Films with (11-20) faces: maximum atomic spin moment and density of states near the Fermi level

Below are the maximum atomic spin moment and density of states near the Fermi level of 9 films with (11-20) faces. They were calculated, not measured. The method was LDA, and the program was VASP. The crystal structures had been relaxed with PBEsol before these calculations.

| crystal | crystal structure | film | max. spin moment of an atom (μB) | DOS within 0.2 eV of the Fermi level (states/eV per atom) |
|---|---|---|---|---|
| Ni(11-20) | hcp | 3.7 Å | 0.74 | 1.83 |
| CoNi(11-20) | WC type | 8.6 Å | 1.85 | 1.47 |
| CoPt(11-20) | WC type | 8.0 Å | 1.94 | 1.46 |
| CoNiPd(11-20) | – | 8 Å, Pd at the surface | 1.92 | 1.30 |
| Co3Si2(11-20) | P-6m2 | 5.6 Å | 0.62 | 1.13 |
| CoCu(11-20) | R-3m | 8.6 Å | 1.71 | 1.12 |
| CrPtTe2(11-20) | P-3m1 | 8.3 Å | 2.90 | 0.70 |
| MnBi(11-20) | NiAs type | 6.3 Å | 3.55 | 0.66 |
| ZnCrTe2(11-20) | R-3m | 7.9 Å | 3.77 | 0.51 |

The maximum atomic spin moment ranges from 0.62 μB for Co3Si2(11-20) to 3.77 μB for ZnCrTe2(11-20). In most pairs of crystals, the one with the higher density of states near the Fermi level has the smaller maximum atomic spin moment. An exception appears with CoNi(11-20) and Co3Si2(11-20). With 1.47 states/eV per atom, CoNi(11-20) has the higher density of states near the Fermi level, while Co3Si2(11-20) has 1.13 states/eV per atom. The maximum atomic spin moment of CoNi(11-20), 1.85 μB, is larger than the 0.62 μB of Co3Si2(11-20). Split the table into the 5 crystals that contain cobalt and the others. The mean maximum atomic spin moment is 1.61 μB in the first group. It is 2.74 μB in the second.